Density and elastic constant C11 of crystals that contain gold

For 14 crystals that contain gold, I computed the density and elastic constant C11 with UPET 0.3.1 at the PET-MAD-S 1.6 level, and the results are collected in the following table. Unlike the other columns, the mean atomic mass was not calculated but derived from the formula of each crystal.

| crystal | structure | density (g/cm³) | C11 (GPa) | mean atomic mass (u) |
|---|---|---|---|---|
| LuAu | CsCl type | 14.5 | 130.0 | 185.97 |
| InCuAu2 | P4/mmm | 14.0 | 132.1 | 143.08 |
| BeAu | P2_13 | 13.2 | 214.6 | 102.99 |
| Au4BrN | I-4m2 | 12.8 | 97.9 | 146.97 |
| InCu2Au | F-43m | 11.7 | 102.5 | 109.72 |
| InCu2Au | P-3m1 | 11.3 | 111.6 | 109.72 |
| Cu2AgAuSn2 | I4mm | 10.1 | 107.5 | 111.56 |
| Au2S | Pn-3m | 9.5 | 73.3 | 142.00 |
| Sc2AuSn | F-43m | 8.0 | 41.3 | 101.40 |
| Rb2KAu3Sb2 | R-3m | 6.6 | 32.5 | 130.56 |
| ScAuSe2 | P3m1 | 6.4 | 79.7 | 99.97 |
| Ba2AuClO2 | R-3m | 5.7 | 71.6 | 89.85 |
| Li3AuI4 | I4/mmm | 5.5 | 57.4 | 90.67 |
| In5AuS8 | F-43m | 5.3 | 88.3 | 73.40 |

The elastic constant C11 is highest for BeAu and lowest for Rb2KAu3Sb2, with values of 214.6 GPa and 32.5 GPa. Where one crystal has a higher elastic constant C11 than another, its density is in most cases higher too. Compared with Sc2AuSn, In5AuS8 has a higher elastic constant C11, 88.3 GPa against 41.3 GPa. Its density, however, is lower: 5.3 g/cm³ for In5AuS8 and 8.0 g/cm³ for Sc2AuSn.